**Calculated Debye temperature and Young's modulus for crystals of space group I4/mmm**

Below are Debye temperature and Young's modulus of 13 crystals of space group I4/mmm. We calculated them with SevenNet at the SevenNet-0 level.

```
crystal	elastic Debye temperature (K)	Young's modulus (GPa)
In2CdAg5	133.10	30.1
Nb2Se5	204.22	40.5
Nb2S5	300.38	55.2
LiAgO	281.01	56.2
Ba4Zr2Hf2S11O	289.96	82.5
NbMo2	252.21	97.8
CaLa2Cu2O6	369.96	114.3
WSi2	362.01	176.5
FeCo4	462.24	217.8
Sr4TaNbAl2O12	592.13	250.1
Zr4CrC2N3	588.44	282.4
Sc4AlN5	782.16	291.2
HfTi2N3	583.47	322.7
```

The Young's modulus ranges from 30.1 GPa for In2CdAg5 to 322.7 GPa for HfTi2N3. In this table, Debye temperature and Young's modulus tend to rise together. Compare Nb2S5 (Debye temperature 300.38 K, Young's modulus 55.2 GPa) with NbMo2 (Debye temperature 252.21 K, Young's modulus 97.8 GPa). Here the crystal with the higher Debye temperature has the lower Young's modulus. Among the entries, 3 contain nitrogen. Their Young's modulus averages 298.8 GPa, while the other crystals average 112.1 GPa.